The table lists the surface energy and mean nearest-neighbour distance of 13 films that contain oxygen, as calculated with rigid-ion Morse in LAMMPS 22 Jul 2025.

| crystal | crystal structure | film | surface energy (J/m²) | mean nearest-neighbour distance (Å) |
|---|---|---|---|---|
| ZrO2(001) | I4_1/amd | 10.8 Å | 1.69 | 2.09 |
| MgZn3O4(11-20) | P3m1 | 4.8 Å | 1.27 | 1.93 |
| GeO2(100) | rutile | 20.1 Å | 2.10 | 1.86 |
| TiGeO4(010) | Cmmm | 12.9 Å | 1.71 | 1.87 |
| Zn2SiO4(110) | I-42d | 12.4 Å | 1.41 | 1.70 |
| SiGeO4(100) | Cmmm | 6.1 Å | 1.80 | 1.72 |
| SnSiO4(010) | Cmmm | 16.3 Å | 1.97 | 1.83 |
| MgGeO3(100) | C2/m | 12.4 Å | 0.71 | 1.79 |
| ZrGeO4(010) | Cmmm | 16.7 Å | 2.16 | 1.92 |
| MgZnO2(100) | Pmmn | 4.5 Å | 2.02 | 2.05 |
| GeSnO4(010) | Cmmm | 6.6 Å | 1.78 | 1.88 |
| ZrSiO4(100) | I-4m2 | 9.3 Å | 1.72 | 1.81 |
| TiSiO4(100) | Cmmm | 9.5 Å | 2.02 | 1.79 |

The surface energy and the mean nearest-neighbour distance do not appear to be related in any clear way here. ZrO2(001) shows the largest mean nearest-neighbour distance of the table and Zn2SiO4(110) the smallest.